For 10 crystals of space group C222 that contain carbon, we calculated the formation energy and band gap with PBE as implemented in VASP 6.6.1. The calculations do not provide the mean atomic mass. It is obtained from the formula of each crystal.

| crystal | formation energy (eV/atom) | band gap (eV) | mean atomic mass (u) |
|---|---|---|---|
| Si2CO6 | -2.08 | 5.89 | 18.2 |
| TiC2O6 | -1.53 | 2.70 | 18.7 |
| Ti2CO6 | -2.34 | 3.10 | 22.6 |
| Si8GeSnC10 | -0.06 | 1.32 | 26.8 |
| Ge2CO6 | -1.25 | 3.19 | 28.1 |
| Sn2CO6 | -1.06 | 1.56 | 38.4 |
| TiTaSiC3 | 0.00 | 0.00 | 48.8 |
| Sn2Se6C | 0.24 | 0.00 | 80.4 |
| Ge2Te6C | 0.49 | 0.00 | 102.5 |
| Hf8C5N | -0.98 | 0.00 | 107.3 |

There is a tendency for the band gap to be smaller where the formation energy is higher. A departure from this pattern appears for Si2CO6 and Ti2CO6. The formation energy is higher for Si2CO6 (-2.08 eV/atom) than for Ti2CO6 (-2.34 eV/atom), yet the band gap is larger for Si2CO6 (5.89 eV) than for Ti2CO6 (3.10 eV). The band gap decreases steadily along the series Si2CO6 5.89 eV, Ge2CO6 3.19 eV, Sn2CO6 1.56 eV, in which a single element moves down its group.

Measured band gaps are usually larger than those obtained with PBE.